Listed below are 10 crystals of space group P-6m2 with their mean nearest-neighbour distance and elastic constant C33, as obtained from MACE-MPA-0 calculations in MACE 0.3.16.

<table>
<tr><th>crystal</th><th>mean nearest-neighbour distance (Å)</th><th>C33 (GPa)</th></tr>
<tr><td>MgCuO2</td><td>2.03</td><td>260</td></tr>
<tr><td>Mg2ZnCdAgAu</td><td>2.77</td><td>92</td></tr>
<tr><td>TbInAs</td><td>2.91</td><td>95</td></tr>
<tr><td>La2FeBiO6</td><td>2.20</td><td>159</td></tr>
<tr><td>NdFeAuSi3</td><td>2.56</td><td>221</td></tr>
<tr><td>CoCu3</td><td>2.53</td><td>250</td></tr>
<tr><td>Ti6CoCu</td><td>2.69</td><td>145</td></tr>
<tr><td>TiNbAlC</td><td>2.32</td><td>258</td></tr>
<tr><td>Al2Ni3Cu</td><td>2.40</td><td>317</td></tr>
<tr><td>V3Cu3Sn2</td><td>2.59</td><td>203</td></tr>
</table>

For most crystals in the table, a larger mean nearest-neighbour distance is accompanied by a lower elastic constant C33. Against this tendency, the elastic constant C33 of CoCu3 (250 GPa) is higher than that of La2FeBiO6 (159 GPa), even though the mean nearest-neighbour distance of CoCu3 (2.53 Å) is larger than that of La2FeBiO6 (2.20 Å). The highest elastic constant C33 in the table is found for Al2Ni3Cu (317 GPa), the lowest for Mg2ZnCdAgAu (92 GPa). Calculations like these leave open whether all of the crystals can be made, and some of them exist only on paper.